Point defects in crystals that contain tellurium: calculated change in volume per atom and distance to the site's neighbours

For 10 point defects in crystals that contain tellurium, the change in volume per atom and distance to the site's neighbours were calculated with SevenNet-0, using SevenNet, and are summarised in the table.

| crystal | crystal structure | defect | change in volume (%) | mean distance to neighbours (Å) |
|---|---|---|---|---|
| GaInHgTe4 | I-4 | Si-doped, cell of 35 atoms | −1.8 | 2.61 |
| In4CuAg3Te8 | P-4 | Si-doped, cell of 32 atoms | −1.8 | 2.62 |
| Mg4CdTe4Se | R-3m | As-doped, cell of 30 atoms | −1.3 | 2.78 |
| Pb3TeSe2 | P-3m1 | Sb-doped, −1.5% biaxial strain in the (0001) plane, cell of 24 atoms | −0.3 | 3.17 |
| CdTe | Imm2 | Sb-doped, +1% biaxial strain in the (110) plane, cell of 32 atoms | 0.0 | 2.77 |
| ZnTe | I-4m2 | 6.25% Cl, +1.2% biaxial strain in the (001) plane | 0.1 | 2.90 |
| HgTe | zinc blende | Sc-doped, cell of 32 atoms | 0.2 | 2.83 |
| Zn3HgTe4 | P3m1 | 8.33% Al | 0.4 | 2.69 |
| Mg3Zn3TeSe5 | P31m | 6.67% Sb | 1.5 | 2.65 |
| Cu3TeS3Cl | Cm | 16.7% Cd, −1.6% biaxial strain in the (10-10) plane | 3.3 | 2.55 |

A clear connection between the change in volume per atom and the distance to the site's neighbours is not apparent in these data.